Calculated substitution energy and density of states near the Fermi level of arsenic-doped crystals

All entries in the table come from r2SCAN calculations in the unnamed code and give the substitution energy and density of states near the Fermi level of 13 arsenic-doped crystals.

```
crystal	crystal structure	defect	substitution energy (eV)	DOS within 0.4 eV of the Fermi level (states/eV per atom)
WN	WC type	As-doped, cell of 36 atoms	2.181	0.461
CoNi2Si6	Immm	As-doped, cell of 36 atoms	1.241	0.168
MnCo2Si	Heusler	As-doped, cell of 32 atoms	1.093	0.291
Ge3C	R3m	As-doped, cell of 48 atoms	1.015	0.117
Ta2Si	Ibam	As-doped, −1% biaxial strain in the (100) plane, cell of 24 atoms	0.997	0.532
Re3SnTe4S4	R3m	As-doped, cell of 48 atoms	0.945	0.398
Ti3C2F	P-4m2	As-doped, cell of 24 atoms	0.680	0.607
HfTiW2Si4	Pm	As-doped, cell of 32 atoms	0.495	0.487
Nb3Sb	Pm-3n	As-doped, cell of 32 atoms	-0.144	0.657
La4BiSb	I4mm	As-doped, cell of 30 atoms	-0.145	1.072
Ti6SiGe2	P-62m	As-doped, cell of 54 atoms	-0.721	0.607
Zr5Si3	P6_3/mcm	As-doped, cell of 32 atoms	-0.737	0.497
Y5Si3	P6_3/mcm	As-doped, cell of 32 atoms	-1.426	0.574
```

Across the table, a higher density of states near the Fermi level generally occurs with a lower substitution energy. As-doped Ti3C2F runs against this trend: its density of states near the Fermi level is higher than that of As-doped Zr5Si3 (0.607 states/eV per atom against 0.497 states/eV per atom), yet its substitution energy is higher (0.680 eV against −0.737 eV). The substitution energy is highest for As-doped WN, at 2.181 eV, and lowest for As-doped Y5Si3, at −1.426 eV.

Each defect is neutral, and its energy assumes that atoms are exchanged with the pure elements.